Calculated formation energy, volume per atom and net spin moment per atom of crystals that contain mercury

For 16 crystals that contain mercury, we report the formation energy, volume per atom and net spin moment per atom as obtained from calculations with PBE+U, run in VASP 6.6.1. The mean atomic mass in the table is not a result of the calculations but follows directly from the chemical formula.

| crystal | formation energy (eV/atom) | volume per atom (Å³) | net moment per atom (μB) | mean atomic mass (u) |
|---|---|---|---|---|
| Ba3MnHgO6 (R-3c) | -2.358 | 16.34 | 0.000 | 69 |
| NaVHgO4 (Cmcm) | -1.847 | 15.36 | 0.000 | 48 |
| RbCrHgF6 (Imma) | -2.649 | 16.94 | 0.000 | 50 |
| V3HgO7 (R-3) | -2.078 | 13.61 | 0.000 | 42 |
| Ni3HgOF6 (Cmc2_1) | -1.748 | 12.00 | 0.000 | 46 |
| Na4CrHgO5 (Cmcm) | -1.586 | 14.29 | 0.182 | 39 |
| Nb2CoHg2O8 (C2/c) | -1.959 | 13.15 | 0.231 | 60 |
| ZnCrHgO4 (P4_322) | -1.491 | 12.42 | 0.286 | 55 |
| MnAlHg2O5 (Ima2) | -1.671 | 12.73 | 0.444 | 63 |
| MgCrHgF6 (P4_2nm) | -2.758 | 13.94 | 0.444 | 43 |
| BaEuHg2S4 (Pmc2_1) | -1.383 | 27.29 | 0.875 | 102 |
| EuHgSnSe4 (Ama2) | -1.047 | 30.45 | 1.000 | 112 |
| Li2Mn6HgO12 (P-3) | -1.851 | 10.40 | 1.013 | 35 |
| EuIn3AuHg2 (Pmmn) | -0.332 | 26.01 | 1.019 | 156 |
| EuCd2Hg2 (P4_2/mnm) | -0.277 | 27.32 | 1.455 | 156 |
| Eu13Mn4Hg7 (R3m) | -0.076 | 32.89 | 3.404 | 150 |

In general, the net spin moment per atom follows the formation energy: where the formation energy is higher, the net spin moment per atom is usually larger too. Set against MgCrHgF6, Ni3HgOF6 breaks the pattern: with -1.748 eV/atom its formation energy is higher than the -2.758 eV/atom of MgCrHgF6, but with 0.000 μB its net spin moment per atom is smaller than the 0.444 μB of MgCrHgF6. The formation energy ranges from -2.758 eV/atom for MgCrHgF6 up to -0.076 eV/atom for Eu13Mn4Hg7.